Crystals that contain tin: mean nearest-neighbour distance and maximum zone-centre phonon frequency without LO shift

Listed are 9 crystals that contain tin with their mean nearest-neighbour distance and maximum zone-centre phonon frequency without LO shift, as calculated with SevenNet-l3i5 in SevenNet 0.13.0. Unlike the other columns, the mean atomic mass comes from the formula alone.

```json
[
  {"crystal": "HfSiSnC", "structure": "P3m1", "mean nearest-neighbour distance (Å)": 2.108, "max. phonon at Γ, no LO shift (cm⁻¹)": 927.11, "mean atomic mass (u)": 84.3},
  {"crystal": "Ca3Nb2SnO9", "structure": "P-3m1", "mean nearest-neighbour distance (Å)": 2.114, "max. phonon at Γ, no LO shift (cm⁻¹)": 783.00, "mean atomic mass (u)": 37.9},
  {"crystal": "LiLaSn2O6", "structure": "I-42m", "mean nearest-neighbour distance (Å)": 2.150, "max. phonon at Γ, no LO shift (cm⁻¹)": 733.76, "mean atomic mass (u)": 47.9},
  {"crystal": "SnO2", "structure": "P4_2/mnm", "mean nearest-neighbour distance (Å)": 2.092, "max. phonon at Γ, no LO shift (cm⁻¹)": 723.79, "mean atomic mass (u)": 50.2},
  {"crystal": "Cd2SnO4", "structure": "Pbam", "mean nearest-neighbour distance (Å)": 2.164, "max. phonon at Γ, no LO shift (cm⁻¹)": 561.99, "mean atomic mass (u)": 58.2},
  {"crystal": "TiSnN2", "structure": "R-3m", "mean nearest-neighbour distance (Å)": 2.229, "max. phonon at Γ, no LO shift (cm⁻¹)": 508.51, "mean atomic mass (u)": 48.6},
  {"crystal": "Si3GeSn2", "structure": "I-4m2", "mean nearest-neighbour distance (Å)": 2.535, "max. phonon at Γ, no LO shift (cm⁻¹)": 324.77, "mean atomic mass (u)": 65.7},
  {"crystal": "Fe4Ge7Sn", "structure": "Amm2", "mean nearest-neighbour distance (Å)": 2.506, "max. phonon at Γ, no LO shift (cm⁻¹)": 257.79, "mean atomic mass (u)": 70.9},
  {"crystal": "Ni3Sn2Sb", "structure": "P6/mmm", "mean nearest-neighbour distance (Å)": 2.652, "max. phonon at Γ, no LO shift (cm⁻¹)": 205.67, "mean atomic mass (u)": 89.2}
]
```

The maximum zone-centre phonon frequency without LO shift and the mean nearest-neighbour distance largely run against each other: a higher maximum zone-centre phonon frequency without LO shift usually comes with a smaller mean nearest-neighbour distance. An exception: the maximum zone-centre phonon frequency without LO shift of Ca3Nb2SnO9 is higher than that of SnO2 (783.00 cm⁻¹ against 723.79 cm⁻¹), whereas its mean nearest-neighbour distance is larger (2.114 Å against 2.092 Å). The highest maximum zone-centre phonon frequency without LO shift is found for HfSiSnC and the lowest maximum zone-centre phonon frequency without LO shift for Ni3Sn2Sb, at 927.11 cm⁻¹ and 205.67 cm⁻¹.